# Films that contain calcium: calculated density of states near the Fermi level and mean nearest-neighbour distance

The table that follows reports the density of states near the Fermi level and mean nearest-neighbour distance of 10 films that contain calcium, each calculated with PBE in Quantum ESPRESSO.

| crystal | crystal structure | film | DOS within 0.2 eV of the Fermi level (states/eV per atom) | mean nearest-neighbour distance (Å) |
|---|---|---|---|---|
| CaSi2(11-20) | – | 10 Å, Ca at the surface | 0.3 | 2.6312 |
| Ca2N(11-20) | – | 9 Å, Ca at the surface | 0.3 | 2.2838 |
| Ca3La2Si10(11-20) | – | 10 Å, La at the surface | 0.3 | 2.6219 |
| CaCu2Si2(100) | I4/mmm | 6.1 Å | 0.4 | 2.4886 |
| CaSb2(010) | P2_1/m | 8.6 Å | 0.5 | 3.0083 |
| Ca2Pd3Te5(11-20) | – | 10 Å, Ca at the surface | 0.5 | 2.8222 |
| Ca2AgSi(010) | – | 8 Å, Ag at the surface | 0.6 | 2.8085 |
| Ba2Ca3N10(100) | – | 9 Å, Ba at the surface | 0.6 | 1.6123 |
| CaN2(100) | I4/mmm | 5.4 Å | 0.6 | 1.6285 |
| Ca2LaY(0001) | – | 9 Å, Ca at the surface | 1.5 | 3.5479 |

No clear connection between the density of states near the Fermi level and the mean nearest-neighbour distance emerges from these values. The largest mean nearest-neighbour distance in the table belongs to Ca2LaY(0001) (3.5479 Å), and the smallest belongs to Ba2Ca3N10(100) (1.6123 Å).